Here we look at 9 crystals of space group I-4m2. Their density, effective electron mass, volume per atom and formation energy were calculated in VASP 6.6.1 with r2SCAN, and the table below shows the results.

```
crystal      density (g/cm³)  electron mass (mₑ)  volume per atom (Å³)  formation energy (eV/atom)
Zr5HfSi2O16            6.205                 2.7                10.557                     -3.5965
HfSiGeSnO8             6.540                 0.3                11.128                     -2.4023
Hf2TiSiO8              6.827                 1.7                11.370                     -3.5163
ZrSi2C3                4.143                 0.3                12.254                     -0.1288
Sc3Ga5N8               4.906                 0.3                12.598                     -1.0390
Mg4CdO5                3.801                 0.4                12.652                     -2.5372
ScTaO4                 6.057                 0.5                13.246                     -3.4775
Mg5SeS4                2.347                 0.3                23.260                     -1.6128
CsLiAu2Cl6             4.263                 0.2                29.078                     -1.0278
```

Of all the crystals here, CsLiAu2Cl6 has the largest volume per atom (29.078 Å³), while Zr5HfSi2O16 has the smallest (10.557 Å³). As a rule, though not without exceptions, the crystals whose volume per atom is larger are those whose density is lower.

Not every pair follows the trend. Compare ScTaO4 and ZrSi2C3: the volume per atom is 13.246 Å³ for ScTaO4 and 12.254 Å³ for ZrSi2C3, while the density is 6.057 g/cm³ and 4.143 g/cm³, so here the density is higher for the crystal whose volume per atom is larger. For ScTaO4, the larger volume per atom is outweighed by heavier atoms, with a mean atomic mass of 48.32 u against 30.57 u for ZrSi2C3. Dividing mass by volume per atom then gives ScTaO4 the higher density. Likewise, the density of Hf2TiSiO8, 6.827 g/cm³, is higher than that of Zr5HfSi2O16, 6.205 g/cm³, even though the volume per atom of Hf2TiSiO8 is larger (11.370 Å³ versus 10.557 Å³). Why is Hf2TiSiO8 denser than Zr5HfSi2O16 despite its larger volume per atom? Its atoms weigh 46.74 u on average, whereas those of Zr5HfSi2O16 weigh 39.45 u, and since density equals mean atomic mass over volume per atom, that is what decides the comparison.